### Results for point defects in crystals that contain nitrogen: change in volume per atom and density of states near the Fermi level

Calculations with r2SCAN+SOC in the unnamed code provided the change in volume per atom and density of states near the Fermi level of the 15 point defects in crystals that contain nitrogen collected in the following table.

| crystal | crystal structure | defect | change in volume (%) | DOS within 0.4 eV of the Fermi level (states/eV per atom) |
|---|---|---|---|---|
| Y8C3N | R-3m | 12.5% Hf | −4.3 | 0.72 |
| Ti2InN | P6_3/mmc | Se-doped, cell of 32 atoms | 4.6 | 0.55 |
| Ti2N | rutile | 25% Hf | 6.3 | 0.46 |
| WN | WC type | H-doped, cell of 36 atoms | −0.4 | 0.45 |
| Sc3InN | Pm-3m | C-doped, cell of 40 atoms | 0.7 | 0.43 |
| W4MoN5 | Amm2 | 25% Zr | 3.4 | 0.41 |
| TaMoN | P4/nmm | 25% As | 23.1 | 0.39 |
| MoN | P6_3/mmc | Hf-doped, cell of 72 atoms | 0.5 | 0.38 |
| Hf2Ti5N7 | C2/m | Sn-doped, cell of 28 atoms | 2.4 | 0.37 |
| ZrN | rock salt | Pb-doped, cell of 32 atoms | 2.7 | 0.31 |
| Nb4N5 | I4/m | 5% P | 2.9 | 0.26 |
| NbN | NiAs type | Zn-doped, cell of 36 atoms | −0.2 | 0.25 |
| Zr3WMo2N6 | R3 | 16.7% Hf | −0.3 | 0.25 |
| HfWN2 | P-6m2 | 25% Zr | 0.5 | 0.14 |
| TaN | WC type | S-doped, cell of 36 atoms | 2.4 | 0.08 |

The density of states near the Fermi level ranges from 0.08 states/eV per atom for S-doped TaN to 0.72 states/eV per atom for Y8C3N with 12.5% Hf. The values given here reveal no systematic dependence of the change in volume per atom on the density of states near the Fermi level.